Change in volume per atom and distance to the site's neighbours across point defects in crystals that contain arsenic

The table below lists the change in volume per atom and distance to the site's neighbours of 8 point defects in crystals that contain arsenic. All values were calculated with LDA in GPAW 26.7.0.

```
crystal     crystal structure                                             defect  change in volume (%)  mean distance to neighbours (Å)
Al4AsP3                  Amm2                                             25% Pb                 8.421                            2.656
Al2AsP                  P-4m2                         Se-doped, cell of 32 atoms                -0.329                            2.516
AlGa3As2P2                 Pm  16.7% Si, +1.6% biaxial strain in the (001) plane                -1.144                            2.335
Cd2AsBr                   R3m                         In-doped, cell of 28 atoms                 0.834                            2.554
ScAl2InAs4               P3m1                                             25% Hg                 1.984                            2.590
Al2In2As3P                R3m                         Ge-doped, cell of 32 atoms                 0.752                            2.517
Ta2AsP                   Imm2                                             25% Hf                 3.128                            2.585
AlIn2SbAs2               Imm2                                             25% Te                 5.567                            2.801
```

The change in volume per atom ranges from -1.144 % for AlGa3As2P2 with 16.7% Si to 8.421 % for Al4AsP3 with 25% Pb. Crystals with a larger change in volume per atom tend to have a larger distance to the site's neighbours as well. Al4AsP3 with 25% Pb and AlIn2SbAs2 with 25% Te run against this tendency. Al4AsP3 with 25% Pb has the larger change in volume per atom (8.421 % against 5.567 %), yet its distance to the site's neighbours is smaller (2.656 Å against 2.801 Å).